For 10 crystals of space group P4/mmm that contain fluorine, the table shows lattice parameter a and density. These are results of PET-OMAD-S calculations run in UPET.

| crystal | a (Å) | density (g/cm³) |
|---|---|---|
| Li2ClF | 3.331 | 2.230 |
| AlTlF4 | 3.651 | 6.036 |
| TaO2F | 3.860 | 6.357 |
| SrCaF4 | 3.944 | 3.869 |
| Rb2MgZnF6 | 4.085 | 4.562 |
| HfSF2 | 4.115 | 5.060 |
| NaNb4O5F | 4.137 | 5.811 |
| ZrSF2 | 4.156 | 3.187 |
| CsBr2F | 4.231 | 3.997 |
| K2NaBiF6 | 4.494 | 3.765 |

The lattice parameter a and the density show no obvious connection here. Of the crystals listed, K2NaBiF6 has the largest lattice parameter a (4.494 Å). The smallest belongs to Li2ClF (3.331 Å).